The table below lists the Fermi velocity and density of states near the Fermi level of 9 crystals that contain molybdenum, all calculated with optB88-vdW in SIESTA 5.4.2. Before these calculations, the structures were relaxed with PBE, which is a different method from the one used for the values here.

| crystal | structure | mean Fermi velocity (×10⁵ m/s) | DOS within 0.2 eV of the Fermi level (states/eV per atom) |
|---|---|---|---|
| TaMo | P4/nmm | 7.23 | 0.59 |
| TiMoN2 | R-3m | 5.16 | 0.56 |
| WMo | Cmmm | 7.66 | 0.56 |
| CrMoC2 | P4/mmm | 3.76 | 0.51 |
| TaMoC2 | P4/mmm | 6.60 | 0.48 |
| NbMoCN | R3m | 5.11 | 0.40 |
| TiMoCN | R3m | 5.09 | 0.40 |
| HfMoCN | R3m | 4.95 | 0.40 |
| ZrMoCN | R3m | 4.77 | 0.39 |

There is a tendency for a higher density of states near the Fermi level to go with a higher Fermi velocity. It is a tendency, not a strict rule. The tendency does not hold for CrMoC2 and NbMoCN. Although CrMoC2 has a higher density of states near the Fermi level (0.51 states/eV per atom against 0.40 states/eV per atom), its Fermi velocity (3.76 ×10⁵ m/s) is lower than that of NbMoCN (5.11 ×10⁵ m/s). The density of states near the Fermi level ranges from 0.39 states/eV per atom for ZrMoCN up to 0.59 states/eV per atom for TaMo.